Survey of Fermi velocities across crystals of two elements

The following 16 crystals of two elements were calculated with BLYP. The program was SIESTA 5.4.2. The table shows their Fermi velocities. Before these calculations, all structures were relaxed with PBEsol. Unlike the other columns, the mean atomic mass requires no calculation. The formula determines it.

| crystal | structure | mean atomic mass (u) | mean Fermi velocity (×10⁵ m/s) |
|---|---|---|---|
| Hf2Pd | I4/mmm | 154.5 | 4.666 |
| RuMo | WC type | 98.5 | 5.257 |
| HfRh3 | Cu3Au type | 121.8 | 4.473 |
| VPt3 | Cu3Au type | 159.0 | 2.700 |
| ScGe | Cmcm | 58.8 | 4.124 |
| Ru3Ge | Cu3Au type | 94.0 | 2.505 |
| IrRu3 | R-3m | 123.9 | 6.326 |
| HfN | rock salt | 96.2 | 11.126 |
| CoCu3 | Pmmm | 62.4 | 3.109 |
| Co3Rh | Cu3Au type | 69.9 | 3.085 |
| LuSe | zinc blende | 127.0 | 5.779 |
| ZrH2 | I4/mmm | 31.1 | 4.551 |
| LuSe | rock salt | 127.0 | 9.164 |
| LuSe | NiAs type | 127.0 | 4.329 |
| ScB2 | P6/mmm | 22.2 | 5.839 |
| W2Mo | I4/mmm | 154.5 | 7.481 |

The Fermi velocity spans a range from 2.505 ×10⁵ m/s for Ru3Ge to 11.126 ×10⁵ m/s for HfN. Here the mean atomic mass does not follow the Fermi velocity in any clear way. The crystals LuSe (zinc blende) and ScB2 have almost equal Fermi velocity (5.779 ×10⁵ m/s and 5.839 ×10⁵ m/s). Yet their mean atomic mass is clearly different (127.0 u and 22.2 u).